Calculated density of states near the Fermi level, outward shift of the neighbours and maximum shift of a host atom for silicon vacancies

Using the unnamed code at the r2SCAN level, we computed the density of states near the Fermi level, outward shift of the neighbours and maximum shift of a host atom of 9 silicon vacancies. The table collects these results.

\begin{tabular}{lrrrrr}
\hline
crystal & crystal structure & defect & DOS within 0.4 eV of the Fermi level (states/eV per atom) & mean outward shift of neighbours (Å) & max. shift of a host atom (Å) \\
\hline
Si4C & C2/m & Si vacancy (site 2 of 4), cell of 29 atoms & 0.092 & -0.343 & 0.65 \\
Si2Pb3C & I-4m2 & Si vacancy, cell of 29 atoms & 0.248 & -0.348 & 0.42 \\
Ni2Si3 & P6\_3/mmc & Si vacancy (6-fold site), cell of 39 atoms & 0.324 & 0.053 & 0.06 \\
TiNbSi4 & F222 & Si vacancy (10-fold site), cell of 35 atoms & 0.331 & -0.024 & 0.12 \\
SrAg2Si2 & I4/mmm & Si vacancy, cell of 24 atoms & 0.332 & 0.132 & 0.16 \\
Pd2Si & Pnma & Si vacancy, cell of 23 atoms & 0.270 & 0.011 & 0.23 \\
W3MoSi8 & Cmmm & Si vacancy (next to 3 Mo, 5 Si and 2 W), cell of 35 atoms & 0.285 & -0.020 & 0.15 \\
ThSi & P6\_3/mmc & Si vacancy, cell of 31 atoms & 0.403 & -0.037 & 0.09 \\
Si3Sn & R-3m & Si vacancy (next to 1 Si and 3 Sn), cell of 31 atoms & 0.162 & -0.281 & 0.41 \\
\hline
\end{tabular}

In most cases, the crystal with the higher density of states near the Fermi level has the smaller maximum shift of a host atom. A counterexample is found in the Si vacancy in SrAg2Si2 and the Si vacancy in Ni2Si3: 0.332 states/eV per atom against 0.324 states/eV per atom in density of states near the Fermi level, so the Si vacancy in SrAg2Si2 has the higher density of states near the Fermi level, but 0.16 Å against 0.06 Å in maximum shift of a host atom, so its maximum shift of a host atom is larger.